## Crystals that contain aluminium: computed effective hole mass, band gap and mean nearest-neighbour distance

We calculated the effective hole mass, band gap and mean nearest-neighbour distance of 11 crystals that contain aluminium. The method was LAK, and the program was VASP. The results are in the table.

| crystal | structure | hole mass (mₑ) | band gap (eV) | mean nearest-neighbour distance (Å) |
|---|---|---|---|---|
| GaAlAs2 | P3m1 | 0.23 | 1.6 | 2.4857 |
| AlAs | Pa-3 | 0.23 | 1.0 | 2.4174 |
| Al4GaAs5 | Cm | 0.25 | 2.0 | 2.4812 |
| Al2InAsP2 | P3m1 | 0.30 | 1.5 | 2.4495 |
| AlGaIn4N6 | P3 | 0.35 | 1.0 | 2.0203 |
| CaAl2C2 | P-3m1 | 0.48 | 1.3 | 2.1876 |
| Ga3AlN4 | P-43m | 0.51 | 3.0 | 1.9256 |
| AlBN2 | P3m1 | 0.77 | 5.4 | 1.6482 |
| CaHfAl2O6 | P4/mmm | 0.85 | 2.7 | 1.9684 |
| AlAgSeS | I2_12_12_1 | 1.16 | 2.4 | 2.4016 |
| MgAl2O4 | R3m | 2.08 | 5.7 | 1.8673 |

The mean nearest-neighbour distance was largest for GaAlAs2 (2.4857 Å) and smallest for AlBN2 (1.6482 Å). We saw a tendency in the table. Where the effective hole mass was larger, the mean nearest-neighbour distance was mostly smaller. AlAgSeS went against this. Its effective hole mass was larger than that of Ga3AlN4 (1.16 mₑ against 0.51 mₑ). Yet its mean nearest-neighbour distance was larger: 2.4016 Å against 1.9256 Å.